Using GPAW at the WC level, we obtain the effective hole mass and band gap for 7 crystals that contain oxygen. The table below summarizes them. Before these calculations, we relax the crystal structures with LDA. We derive the mean atomic mass from the formula alone, not from the calculations.

| crystal | structure | hole mass (mₑ) | mean atomic mass (u) | band gap (eV) |
|---|---|---|---|---|
| Li2SO3 | Cc | 2.05 | 15.66 | 4.73 |
| ZrTiSn2O6 | P4mm | 0.45 | 47.25 | 0.89 |
| Si2CO6 | C2 | 2.64 | 18.24 | 6.44 |
| ZrTiGe2O6 | P4mm | 0.61 | 38.03 | 1.35 |
| ZrTiGe2O6 | I4mm | 0.61 | 38.03 | 1.42 |
| Ta3VO10 | Pm | 2.35 | 53.84 | 1.11 |
| Si3GeO8 | C2 | 2.32 | 23.74 | 5.02 |

The table shows a general tendency for the band gap to drop as the mean atomic mass grows. One exception concerns Si2CO6 and Li2SO3: Si2CO6 has the higher mean atomic mass, 18.24 u compared with 15.66 u, but its band gap, 6.44 eV, is larger than the 4.73 eV of Li2SO3. Among these crystals, Si2CO6 has the largest band gap, 6.44 eV, and ZrTiSn2O6 the smallest, 0.89 eV. Averaged over the 3 crystals that contain zirconium, the band gap is 1.22 eV. For the rest of the table it is 4.33 eV.